Calculated surface energy and mean nearest-neighbour distance for films that contain selenium

Listed are 13 films that contain selenium. For each, surface energy and mean nearest-neighbour distance were calculated with PET-OMat-S, using UPET 0.3.1.

| crystal | crystal structure | film | surface energy (J/m²) | mean nearest-neighbour distance (Å) |
|---|---|---|---|---|
| Pb2TeSe(11-20) | R-3m | 8.9 Å | 0.215 | 2.944 |
| Pb6SeS5(010) | C2/m | 18.9 Å | 0.379 | 2.875 |
| Cd2TeSe(11-20) | P3m1 | 4.4 Å | 0.153 | 2.660 |
| MnCrSe2(10-10) | P-3m1 | 13.2 Å | 0.413 | 2.624 |
| NaCrSe2(11-20) | R-3m | 5.6 Å | 0.647 | 2.590 |
| MgZn4Te4Se(100) | Imm2 | 4.4 Å | 0.200 | 2.564 |
| MgSe(11-20) | wurtzite | 10.5 Å | 0.410 | 2.548 |
| TiSe(10-10) | NiAs type | 11.6 Å | 0.650 | 2.534 |
| Cd5SeS4(11-20) | R3m | 8.3 Å | 0.316 | 2.524 |
| CrCdSe2(11-20) | R3m | 6.2 Å | 0.330 | 2.513 |
| ZnCdSe2(11-20) | P3m1 | 8.3 Å | 0.199 | 2.492 |
| Zn4CdSe5(11-20) | R3m | 8.1 Å | 0.260 | 2.456 |
| ZnSe(10-10) | P6_3mc | 10.3 Å | 0.380 | 2.416 |

Mean nearest-neighbour distance: maximum 2.944 Å for Pb2TeSe(11-20), minimum 2.416 Å for ZnSe(10-10). In this table, mean nearest-neighbour distance does not follow surface energy in any clear way.